## Films that contain chromium: calculated maximum atomic spin moment and density of states near the Fermi level

This screening covered 6 films that contain chromium. Their maximum atomic spin moment and density of states near the Fermi level were computed with LDA in GPAW and are collected in the table. The crystal structures used here had been relaxed beforehand with PBE.

| crystal | crystal structure | film | max. spin moment of an atom (μB) | DOS within 0.2 eV of the Fermi level (states/eV per atom) |
|---|---|---|---|---|
| Nb5V3Cr2(100) | – | 8 Å, Cr at the surface | 1.7 | 1.20 |
| CrSi(001) | P2_13 | 9.2 Å | 1.2 | 1.00 |
| CrAs(010) | – | 7 Å, As at the surface | 2.6 | 0.82 |
| Cr2AsP(010) | – | 7 Å, P at the surface | 2.5 | 0.82 |
| Cr2SbAs(010) | – | 7 Å, Sb at the surface | 2.7 | 0.80 |
| CrNi2S2(10-11) | – | 8 Å, Cr at the surface | 2.8 | 0.61 |

At the two ends of the maximum atomic spin moment range stand CrNi2S2(10-11), at the top with 2.8 μB, and CrSi(001), at the bottom with 1.2 μB. Crystals with a higher density of states near the Fermi level tend to have a smaller maximum atomic spin moment, though not without exceptions. Nb5V3Cr2(100) goes against the trend when set beside CrSi(001). Its density of states near the Fermi level is higher, 1.20 states/eV per atom against 1.00 states/eV per atom, while its maximum atomic spin moment is larger, 1.7 μB against 1.2 μB. Averaged over the 3 crystals that contain arsenic, the maximum atomic spin moment is 2.6 μB. For the remaining crystals the mean is 1.9 μB.